For 6 crystals that contain oxygen, the table gives minimum direct gap and effective hole mass. The values come from LDA (VWN) calculations that I run in FLEUR MaX-R8.1. The structures come from an earlier relaxation with PBE, not with the method used here. The column with the mean atomic mass needs no calculation beyond the formula.

```
crystal             mean atomic mass (u)  minimum direct gap (eV)  hole mass (mₑ)
HfO2 (P2_1/c)                         70                    3.880           2.412
ScTaO4 (P-4m2)                        48                    2.803           1.302
Sc2SeO2 (I4/mmm)                      40                    1.898           0.494
CaTi2SnO6 (P4/mmm)                    35                    1.727           0.810
VGaO4 (Cmmm)                          31                    0.363           1.980
Li6HgO4 (P4_2/nmc)                    28                    1.799           2.037
```

- Of all the crystals here, HfO2 comes out with the largest minimum direct gap (3.880 eV), while VGaO4 has the smallest (0.363 eV).
- The mean atomic mass and the minimum direct gap mostly go together. A higher mean atomic mass usually comes with a larger minimum direct gap.
- Compare CaTi2SnO6 with Li6HgO4. The mean atomic mass is 35 u for CaTi2SnO6 and 28 u for Li6HgO4. The minimum direct gap is 1.727 eV and 1.799 eV. So CaTi2SnO6 has the higher mean atomic mass and yet the smaller minimum direct gap.